Calculated minimum direct gap and effective electron mass for crystals of three elements

For each of 7 crystals of three elements, the table gives the minimum direct gap and effective electron mass as calculated with rVV10 in VASP 6.6.1. Before these calculations, I relaxed the crystal structures with PBE.

<table>
<tr><th>crystal</th><th>structure</th><th>minimum direct gap (eV)</th><th>electron mass (mₑ)</th></tr>
<tr><td>Ga3AlN4</td><td>R-3m</td><td>1.3</td><td>0.25</td></tr>
<tr><td>Sr4Sb2O</td><td>I4/mmm</td><td>1.1</td><td>0.22</td></tr>
<tr><td>CaHfO3</td><td>cubic perovskite</td><td>4.0</td><td>0.38</td></tr>
<tr><td>TiSiC2</td><td>P-4m2</td><td>0.4</td><td>0.52</td></tr>
<tr><td>HfSiC2</td><td>P6_3mc</td><td>1.1</td><td>0.34</td></tr>
<tr><td>ZrSiC2</td><td>P6_3mc</td><td>0.7</td><td>0.24</td></tr>
<tr><td>AlIn4P5</td><td>Imm2</td><td>0.7</td><td>0.06</td></tr>
</table>

The effective electron mass is largest for TiSiC2 (0.52 mₑ) and smallest for AlIn4P5 (0.06 mₑ). There is no clear trend linking the effective electron mass to the minimum direct gap in these results.